We calculated the density of states near the Fermi level and maximum atomic spin moment for 18 point defects in crystals that contain iron with r2SCAN in VASP. The results are given in the table.

| crystal | crystal structure | defect | DOS within 0.4 eV of the Fermi level (states/eV per atom) | max. spin moment of an atom (μB) |
|---|---|---|---|---|
| Al3Fe2 | I4/mmm | Al-on-Fe antisite, cell of 25 atoms | 0.458 | 0.733 |
| FeCo3B4 | Pm | Ga-doped, cell of 32 atoms | 0.389 | 1.671 |
| FeNiB2 | Pmc2_1 | 25% S | 0.485 | 2.278 |
| ThAl8Fe4 | I4/mmm | Al vacancy (10-fold site), cell of 25 atoms | 0.535 | 2.361 |
| ThFe2 | cubic Laves | 25% Hf | 1.053 | 2.432 |
| ZrFe2 | cubic Laves | Zr vacancy, cell of 23 atoms | 0.639 | 2.510 |
| AlFe3 | Cu3Au type | 4.17% Pd | 0.472 | 2.607 |
| Al3Fe5 | Im-3m | Fe vacancy (next to 8 Fe), cell of 31 atoms | 0.756 | 2.820 |
| Fe2CoGe | F-43m | Ru-doped, cell of 32 atoms | 0.623 | 2.829 |
| FeCo3 | P4/mmm | Pt-doped, cell of 32 atoms | 0.758 | 2.867 |
| FeCo2Si | Heusler | Rh-doped, cell of 32 atoms | 0.412 | 3.122 |
| FeNi3 | Cu3Au type | Pd-doped, cell of 32 atoms | 0.670 | 3.178 |
| Fe3CoNiPt | P4mm | 16.7% Al | 0.619 | 3.211 |
| FePt3 | P4/mmm | Ag-doped, cell of 32 atoms | 0.709 | 3.559 |
| Ba2FeMoO6 | Fm-3m | W-doped, cell of 40 atoms | 0.191 | 3.890 |
| Ba3FeBi2O9 | P-3m1 | O interstitial, cell of 31 atoms | 0.083 | 3.897 |
| FePd3 | Cu3Au type | 12.5% Mn | 0.712 | 4.106 |
| Fe2TeO6 | P4_2/mnm | 4.17% N | 0.097 | 4.169 |

In this set, the maximum atomic spin moment ranged from 0.733 μB for the Al-on-Fe antisite in Al3Fe2 to 4.169 μB for Fe2TeO6 with 4.17% N. We found no clear connection between maximum atomic spin moment and density of states near the Fermi level among these crystals.

A useful comparison was that of FePd3 with 12.5% Mn with Fe2TeO6 with 4.17% N. Their maximum atomic spin moments of 4.106 μB and 4.169 μB were almost equal, while their densities of states near the Fermi level of 0.712 states/eV per atom and 0.097 states/eV per atom were not. We split the table into the 3 crystals that contain oxygen and the others. The mean maximum atomic spin moment was 3.985 μB for the first group and 2.686 μB for the second.